# Calculated gap between filled and empty levels and maximum shift of a host atom across point defects in crystals that contain oxygen

We run VASP 6.6.1 with PBEsol on 9 point defects in crystals that contain oxygen and report their calculated gap between filled and empty levels and maximum shift of a host atom in the table.

| crystal | crystal structure | defect | gap between filled and empty levels (eV) | max. shift of a host atom (Å) |
|---|---|---|---|---|
| Mg2ZnO3 | Immm | Zn-on-Mg antisite, +1.5% biaxial strain in the (001) plane, cell of 30 atoms | 2.411 | 0.03 |
| In2CdO4 | spinel | Cd-on-In antisite, cell of 28 atoms | 0.000 | 0.07 |
| Ba2ZrTiO6 | P4mm | O vacancy (next to 2 Zr), cell of 29 atoms | 0.000 | 0.07 |
| MgTi2P2O10 | P2_1/c | Ti interstitial, cell of 31 atoms | 0.000 | 0.31 |
| ZnIn4CdO8 | F-43m | Li interstitial, cell of 29 atoms | 0.000 | 0.35 |
| LaAlO3 | R-3c | Al-on-La antisite, cell of 40 atoms | 4.342 | 0.46 |
| K2MoO4 | spinel | Mo vacancy, cell of 27 atoms | 2.191 | 0.49 |
| W3MoO12 | P4 | O vacancy (site 3 of 6), cell of 31 atoms | 0.000 | 0.53 |
| ScAsO4 | I4_1/amd | As vacancy, cell of 35 atoms | 0.839 | 1.70 |

In this table, the gap between filled and empty levels and the maximum shift of a host atom show no clear relation. The table places the As vacancy in ScAsO4 at the top in maximum shift of a host atom, with 1.70 Å, and the Zn-on-Mg antisite in Mg2ZnO3 at the bottom, with 0.03 Å.